# Results: layer spacing, mean nearest-neighbour distance and energy above the bulk for sheets that contain arsenic

I used UPET with PET-OMat-S+D3(BJ) to calculate the layer spacing, mean nearest-neighbour distance and energy above the bulk of the 16 sheets that contain arsenic in this table.

```
crystal          form  layer spacing (Å)  mean nearest-neighbour distance (Å)  energy above the bulk (J/m²)
Sb2As2Te5Se  2 layers             9.7535                                 2.84                           0.4
As2Te2S      3 layers             9.5367                                 2.75                           0.4
ScAsTeSe2    2 layers             9.4134                                 2.72                           0.7
SbAsTeSe2    3 layers             9.3649                                 2.78                           0.4
SiPbAs2      3 layers             8.6900                                 2.46                           0.3
As4P3I3      4 layers             7.6655                                 2.56                           0.4
Cd2AsBr      3 layers             7.1306                                 2.65                           0.3
As2Te3       2 layers             7.0286                                 2.73                           0.6
AsI3         3 layers             6.8489                                 2.86                           0.2
AsPTeSe2     2 layers             6.6751                                 2.51                           0.5
As4Se3S3     2 layers             6.5246                                 2.43                           0.5
Sn2AsPCl2    2 layers             6.4563                                 2.43                           0.3
GaAsP2       2 layers             5.9562                                 2.34                           0.9
AuAsP2Se7    2 layers             5.8339                                 2.25                           0.4
GeAsSe       3 layers             5.8262                                 2.42                           0.3
AsPS3        2 layers             4.7939                                 2.17                           0.3
```

On the whole, the layer spacing is larger where the mean nearest-neighbour distance is larger. One pair that does not fit is AsI3 (mean nearest-neighbour distance 2.86 Å, layer spacing 6.8489 Å) and ScAsTeSe2 (mean nearest-neighbour distance 2.72 Å, layer spacing 9.4134 Å). The mean nearest-neighbour distance of AsI3 is larger, and still its layer spacing is smaller. Of all entries, AsI3 comes out with the largest mean nearest-neighbour distance (2.86 Å). The smallest mean nearest-neighbour distance is that of AsPS3, at 2.17 Å.